The band gaps given here for 11 crystals of space group Cc are computed values. They come from LDA calculations carried out with Quantum ESPRESSO. All calculations start from structures that PBEsol had already relaxed. Unlike the other columns, the mean atomic mass is not computed. It is fixed by the composition.

<table>
<tr><th>crystal</th><th>band gap (eV)</th><th>mean atomic mass (u)</th></tr>
<tr><td>SiO2</td><td>5.427</td><td>20</td></tr>
<tr><td>Ge2SiN4</td><td>2.634</td><td>33</td></tr>
<tr><td>Hf2SiN4</td><td>2.221</td><td>63</td></tr>
<tr><td>Al2InN3</td><td>2.050</td><td>35</td></tr>
<tr><td>SiGeSnN4</td><td>1.602</td><td>39</td></tr>
<tr><td>MgZn3O4</td><td>1.320</td><td>36</td></tr>
<tr><td>AlIn2P3</td><td>1.264</td><td>58</td></tr>
<tr><td>LiNbSO2</td><td>0.675</td><td>33</td></tr>
<tr><td>Au2GeS3</td><td>0.267</td><td>94</td></tr>
<tr><td>Ag2PbTe3</td><td>0.000</td><td>134</td></tr>
<tr><td>Ag2GeTe3</td><td>0.000</td><td>112</td></tr>
</table>

Averaged over the 4 crystals that contain silicon, the band gap is 2.971 eV. Averaged over the rest, it is 0.797 eV. The band gap generally decreases with increasing mean atomic mass. This holds for most, though not necessarily all, of the crystals. An example against the trend is Hf2SiN4. Its mean atomic mass of 63 u exceeds the 33 u of LiNbSO2. Its band gap of 2.221 eV is nonetheless larger than that of LiNbSO2, which is 0.675 eV.